Computed mean nearest-neighbour distance and band gap for crystals of space group P6_3mc

Calculated values of mean nearest-neighbour distance and band gap for 14 crystals of space group P6_3mc are collected in the table. The calculations used WC in GPAW. The mean atomic mass needs no calculation of the crystal, since the formula fixes it. Band gaps calculated with WC are usually smaller than measured ones.

```
crystal  mean atomic mass (u)  mean nearest-neighbour distance (Å)  band gap (eV)
SiC                     20.05                               1.8872            2.1
LiBeSb                  45.90                               2.5446            0.8
ZnS                     48.72                               2.3187            2.1
LiMgSb                  51.00                               2.8520            1.0
CdZnS2                  60.48                               2.3706            1.3
LiZnSb                  64.69                               2.7128            0.3
SnC                     65.36                               2.1761            0.9
BeHgS2                  68.43                               2.2004            0.8
KSnAs                   77.58                               2.9005            0.4
ZnHgS2                  82.52                               2.3779            0.4
KSnSb                   93.19                               3.1005            0.3
CdHgS2                  94.28                               2.5324            0.2
KHgSb                  120.48                               3.0206            0.0
HgPbTe2                165.75                               2.8872            0.4
```

KSnSb shows the largest mean nearest-neighbour distance here (3.1005 Å), SiC the smallest (1.8872 Å). In most cases, the mean nearest-neighbour distance is smaller where the band gap is larger. Against the trend, the mean nearest-neighbour distance of LiMgSb (2.8520 Å) is larger than that of ZnHgS2 (2.3779 Å), even though the band gap of LiMgSb is larger, 1.0 eV against 0.4 eV.